For 12 phosphorus vacancies in crystals that contain phosphorus we compute the defect formation energy, outward shift of the neighbours and maximum shift of a host atom with MACE-MPA-0 in MACE. The table gives the values.

```
crystal	crystal structure	defect	defect formation energy (eV)	mean outward shift of neighbours (Å)	max. shift of a host atom (Å)
AlIn2P3	P3m1	P vacancy (next to 3 Al and 1 In), cell of 23 atoms	2.851	-0.201	0.879
Si2P2O	Cmc2_1	P vacancy, cell of 29 atoms	2.075	-0.451	0.560
Al2InP3	Imm2	P vacancy (next to 2 Al and 2 In), cell of 29 atoms	2.402	-0.269	0.543
AlGa3As2P2	R3m	P vacancy (site 2 of 2), cell of 31 atoms	2.827	-0.278	0.539
Ga6AsP5	P3m1	P vacancy (site 2 of 5), cell of 35 atoms	2.842	-0.330	0.408
In4AsP3	I-42m	P vacancy (site 2 of 2), cell of 31 atoms	1.926	-0.389	0.402
Al2PN	R3m	P vacancy, cell of 27 atoms	1.683	-0.201	0.359
YZnCuP2	P3m1	P vacancy (next to 1 Cu and 3 Zn), cell of 29 atoms	2.390	-0.274	0.314
CaLiP	P-62m	P vacancy (next to 3 Ca and 6 Li), cell of 26 atoms	3.762	0.095	0.183
LiNi2P2	I4/mmm	P vacancy, cell of 24 atoms	1.986	0.048	0.160
Ti5P4C	R-3m	P vacancy (site 1 of 2), cell of 29 atoms	1.808	0.093	0.108
LiFeP	P4/nmm	P vacancy, cell of 23 atoms	3.586	-0.044	0.073
```

For these crystals, knowing the outward shift of the neighbours tells us little about the defect formation energy. For the 3 crystals that contain lithium, the mean defect formation energy is 3.111 eV, compared with 2.312 eV for the rest. Among the crystals, the P vacancy in CaLiP reaches the highest defect formation energy with 3.762 eV, while the P vacancy in Al2PN shows the lowest defect formation energy with 1.683 eV.